Below you'll find density and volume per atom of 10 crystals that contain iridium, as calculated with PW91 in GPAW. Mean atomic mass in the table comes from the formula, not from the calculations.

```
crystal     structure  mean atomic mass (u)  density (g/cm³)  volume per atom (Å³)
PtIr             R-3m                193.65             21.3                15.078
IrRu           P4/mmm                146.64             17.2                14.129
NbIr           P4/mmm                142.56             14.8                16.015
CuIr           P4/mmm                127.88             15.7                13.489
NbIrRu2       Heusler                121.82             13.3                15.202
VIr            P4/mmm                121.58             14.5                13.926
IrSi        CsCl type                110.15             13.4                13.636
AlIr        CsCl type                109.60             13.2                13.764
IrRuSi2        P4/mmm                 87.36             11.0                13.204
Co3IrSi3Ge         R3                 65.74              9.0                12.064
```

There is a tendency for volume per atom and mean atomic mass to rise together: where the volume per atom is larger, the mean atomic mass is usually higher too. NbIr goes against this: its volume per atom is larger than that of PtIr (16.015 Å³ against 15.078 Å³), yet its mean atomic mass is lower, 142.56 u against 193.65 u. The 3 crystals that contain silicon have a mean volume per atom of 12.968 Å³, the others one of 14.515 Å³.